# Minimum optical phonon frequency and Poisson's ratio of crystals of space group Pm

The table lists minimum optical phonon frequency and Poisson's ratio for 15 crystals of space group Pm, calculated with PBE in VASP 6.6.1.

```
crystal     min. optical phonon at Γ (cm⁻¹)  Poisson's ratio
Al2GaSb2As                             47.1            0.247
GaAl3N4                               172.3            0.244
AlGaB2N4                              202.8            0.266
ScAl2GaN4                             147.1            0.293
Al2Ga3InP6                             63.3            0.248
NbW2Mo                                141.9            0.306
Si7SnC8                               121.2            0.177
Ga2In2AsN3                             71.1            0.296
Al3InP2N2                              81.8            0.280
Cs3KAg2Sb2                             33.9            0.325
Mg2ZnCdO4                              78.1            0.350
Si5Sn3                                 53.6            0.232
Al3GaP2N2                             115.6            0.265
Cs3KAg2As2                             36.5            0.333
Al2AsP                                 72.4            0.257
```

The Poisson's ratio varies without clear regard to the minimum optical phonon frequency. Of the crystals listed, Mg2ZnCdO4 has the highest Poisson's ratio (0.350) and Si7SnC8 the lowest Poisson's ratio (0.177).